## A table of net spin moment per atom and lattice parameter a for crystals of space group Im-3

Listed in the table are the net spin moment per atom and lattice parameter a of 16 crystals of space group Im-3, computed with PBE+U using the VASP code. The column with the mean atomic mass follows from the formula alone, not from the calculations.

```json
[
  {"crystal": "EuAu4Sb12", "net moment per atom (μB)": 0.4, "mean atomic mass (u)": 141, "a (Å)": 9.91},
  {"crystal": "GdIr4Sn12", "net moment per atom (μB)": 0.4, "mean atomic mass (u)": 138, "a (Å)": 9.48},
  {"crystal": "GdRu4P12", "net moment per atom (μB)": 0.4, "mean atomic mass (u)": 55, "a (Å)": 8.08},
  {"crystal": "YV4Au3O12", "net moment per atom (μB)": 0.2, "mean atomic mass (u)": 54, "a (Å)": 7.66},
  {"crystal": "BaCo3Ru4O12", "net moment per atom (μB)": 0.1, "mean atomic mass (u)": 46, "a (Å)": 7.58},
  {"crystal": "GdFe4P12", "net moment per atom (μB)": 0.4, "mean atomic mass (u)": 44, "a (Å)": 7.79},
  {"crystal": "BaV4Ag3O12", "net moment per atom (μB)": 0.1, "mean atomic mass (u)": 43, "a (Å)": 7.67},
  {"crystal": "Mn3Ni4PbO12", "net moment per atom (μB)": 0.8, "mean atomic mass (u)": 40, "a (Å)": 7.42},
  {"crystal": "Zn3Cr4CdO12", "net moment per atom (μB)": 0.4, "mean atomic mass (u)": 35, "a (Å)": 7.42},
  {"crystal": "Mn4CdNi3O12", "net moment per atom (μB)": 0.3, "mean atomic mass (u)": 35, "a (Å)": 7.33},
  {"crystal": "SrCr4Cu3O12", "net moment per atom (μB)": 0.2, "mean atomic mass (u)": 34, "a (Å)": 7.42},
  {"crystal": "RbMn7O12", "net moment per atom (μB)": 1.3, "mean atomic mass (u)": 33, "a (Å)": 7.52},
  {"crystal": "Cr3Co4CuO12", "net moment per atom (μB)": 0.3, "mean atomic mass (u)": 32, "a (Å)": 7.20},
  {"crystal": "CaMn3Co4O12", "net moment per atom (μB)": 0.9, "mean atomic mass (u)": 32, "a (Å)": 7.33},
  {"crystal": "KMn4Fe3O12", "net moment per atom (μB)": 0.1, "mean atomic mass (u)": 31, "a (Å)": 7.48},
  {"crystal": "CaCr4Fe3O12", "net moment per atom (μB)": 0.2, "mean atomic mass (u)": 30, "a (Å)": 7.47}
]
```

The lattice parameter a is largest for EuAu4Sb12 (9.91 Å) and smallest for Cr3Co4CuO12 (7.20 Å). As a rule, though not without exceptions, the crystals whose lattice parameter a is larger also have a higher mean atomic mass. Look at KMn4Fe3O12 and Mn4CdNi3O12 to see that the rule is not strict: KMn4Fe3O12 has a larger lattice parameter a (7.48 Å against 7.33 Å), but a lower mean atomic mass (31 u against 35 u). The 12 crystals that contain oxygen have a mean lattice parameter a of 7.46 Å, while the rest average 8.81 Å.